Results for crystals of two elements (elastic constant C12, elastic constant C44 and linear thermal expansion coefficient at 300 K)

I calculated the elastic constant C12, elastic constant C44 and linear thermal expansion coefficient at 300 K of 7 crystals of two elements with PET-OMAD-S, using UPET 0.3.1, and the values are collected in the table below.

```
crystal,structure,C12 (GPa),C44 (GPa),linear thermal expansion at 300 K (×10⁻⁶/K)
PdSb2,Pa-3,68,30,10.5
CaZn5,P6/mmm,44,45,22.9
ScNi2,cubic Laves,110,84,12.4
WMo,CsCl type,198,99,5.4
Ag3Sn,Cu3Au type,98,28,17.9
MgO,zinc blende,102,78,5.3
In2Pd,antifluorite,68,20,18.7
```

Where the elastic constant C44 is higher, the elastic constant C12 is mostly higher as well. One case that goes against this is CaZn5 and Ag3Sn: CaZn5 has the higher elastic constant C44 of the two (45 GPa against 28 GPa), yet its elastic constant C12 of 44 GPa is lower than the 98 GPa of Ag3Sn. I get the highest elastic constant C44 for WMo (99 GPa) and the lowest elastic constant C44 for In2Pd (20 GPa).